## The substitution energy, distance to the site's neighbours and change in volume per atom of selenium-doped crystals

Here we turn to 11 selenium-doped crystals. Their substitution energy, distance to the site's neighbours and change in volume per atom, as calculated with SevenNet-0 in SevenNet 0.13.0, are listed in the table that follows.

| crystal | crystal structure | defect | substitution energy (eV) | mean distance to neighbours (Å) | change in volume (%) |
|---|---|---|---|---|---|
| GeO2 | P4_12_12 | Se-doped, cell of 24 atoms | 2.97 | 2.3245 | 6.93 |
| TiO2 | I4_1/amd | Se-doped, cell of 30 atoms | 4.96 | 2.4957 | 5.93 |
| NaS2 | I-42d | Se-doped, cell of 24 atoms | 0.05 | 2.2658 | 0.98 |
| ZnTe | zinc blende | Se-doped, cell of 32 atoms | -0.33 | 2.5446 | -1.27 |
| CdS | P6_3mc | Se-doped, cell of 48 atoms | 0.04 | 2.6666 | 0.57 |
| SiC | P6_3mc | Se-doped, cell of 32 atoms | 3.68 | 1.9654 | 1.19 |
| YB4 | P4/mbm | Se-doped, cell of 40 atoms | 3.85 | 1.9491 | 3.29 |
| Hf5C2N3 | R-3m | Se-doped, cell of 30 atoms | 3.18 | 2.5458 | 4.24 |
| LaCuSO | P4/nmm | Se-doped, cell of 32 atoms | 0.11 | 2.5892 | 1.03 |
| Si5GeN8 | Pm | Se-doped, cell of 28 atoms | 4.52 | 2.3494 | 4.42 |
| ZrSn3S8 | R-3m | Se-doped, cell of 24 atoms | 0.05 | 2.7099 | 0.91 |

- We can see a general tendency here: where the substitution energy is higher, the change in volume per atom is mostly larger as well.
- The tendency does not hold for Se-doped YB4 and Se-doped GeO2. With a higher substitution energy (3.85 eV against 2.97 eV), Se-doped YB4 still has a smaller change in volume per atom (3.29 % against 6.93 %).
- The substitution energy is highest for Se-doped TiO2, where it reaches 4.96 eV, and lowest for Se-doped ZnTe, where it comes to -0.33 eV.
- Splitting the table into the 4 crystals that contain sulfur and those that do not, we find mean values of the substitution energy of 0.06 eV and 3.26 eV respectively.

Here the defects are neutral, and any atoms added or removed are exchanged with the pure elements when computing their energies.